**Computed degree of spin polarisation near the Fermi level and density of states near the Fermi level for crystals that contain cobalt**

Calculated values of the degree of spin polarisation near the Fermi level and density of states near the Fermi level for 10 crystals that contain cobalt are summarized below. The calculations used r2SCAN+rVV10 as implemented in the unnamed code.

\begin{tabular}{lrr}
\hline
crystal & degree of spin polarisation (\%) & DOS within 0.2 eV of the Fermi level (states/eV per atom) \\
\hline
Lu2ZrCoO6 (Fm-3m) & 97.2 & 0.43 \\
Co7Ni2 (P-31m) & 70.9 & 0.89 \\
Co4W (I4/m) & 67.2 & 0.74 \\
CoCu (CsCl type) & 65.4 & 0.84 \\
ZrCoH3 (Cmcm) & 51.1 & 0.31 \\
Co2Pd4Si3 (Amm2) & 43.4 & 0.37 \\
Co3W (Cu3Au type) & 32.7 & 0.33 \\
V2Co4Si3Ge (Amm2) & 27.9 & 0.77 \\
Co2Mo (cubic Laves) & 26.1 & 0.96 \\
TiCo (P4/nmm) & 25.3 & 0.63 \\
\hline
\end{tabular}

The values of the degree of spin polarisation near the Fermi level span a range between TiCo, at 25.3 %, and Lu2ZrCoO6, at 97.2 %. The density of states near the Fermi level does not follow the degree of spin polarisation near the Fermi level in any evident way here.